Calculations with SCAN, run in VASP 6.6.1, provide the mean nearest-neighbour distance and formation energy of the 17 crystals that contain molybdenum below. Unlike the other columns, the mean atomic mass follows directly from the formula, not from the calculations.

| crystal | structure | mean nearest-neighbour distance (Å) | mean atomic mass (u) | formation energy (eV/atom) |
|---|---|---|---|---|
| WMo3 | P2/m | 2.7224 | 117.92 | -0.01 |
| AgMo | Cmmm | 2.6383 | 101.91 | 0.55 |
| MoP | WC type | 2.4475 | 63.46 | -0.65 |
| Mo2AsP | Pmm2 | 2.4665 | 74.45 | -0.45 |
| MoN | WC type | 2.1780 | 54.98 | -0.40 |
| W2Mo2Si5Ge3 | Pm | 2.5851 | 76.49 | -0.24 |
| TaMoN2 | Imm2 | 2.1769 | 76.23 | -0.87 |
| Mo6As5P | P-62m | 2.4964 | 81.77 | -0.32 |
| TiMoSi2 | Pmm2 | 2.6014 | 50.00 | -0.37 |
| MoAs | WC type | 2.5349 | 85.44 | -0.26 |
| Zr2HfMoSi4 | Pm | 2.5407 | 71.15 | -0.68 |
| HfMoN2 | P-6m2 | 2.1857 | 75.61 | -1.00 |
| Ba2WMoO8 | I-4 | 1.9382 | 56.87 | -2.85 |
| WMo | Ama2 | 2.5829 | 139.90 | 0.10 |
| TaCo6Mo | P-6m2 | 2.4489 | 78.81 | -0.01 |
| BaWMoPbO8 | I-4 | 1.9268 | 62.69 | -2.44 |
| W3Mo2N5 | P-6m2 | 2.1647 | 81.35 | -0.23 |

Crystals with a higher mean atomic mass tend to have a higher formation energy as well, though not in every case. HfMoN2 runs against this trend. Its mean atomic mass is higher than that of TiMoSi2 (75.61 u against 50.00 u), yet its formation energy is lower (-1.00 eV/atom against -0.37 eV/atom). The formation energy neither rises nor falls all the way along MoN -0.40 eV/atom, MoP -0.65 eV/atom, MoAs -0.26 eV/atom, where a single element descends its group.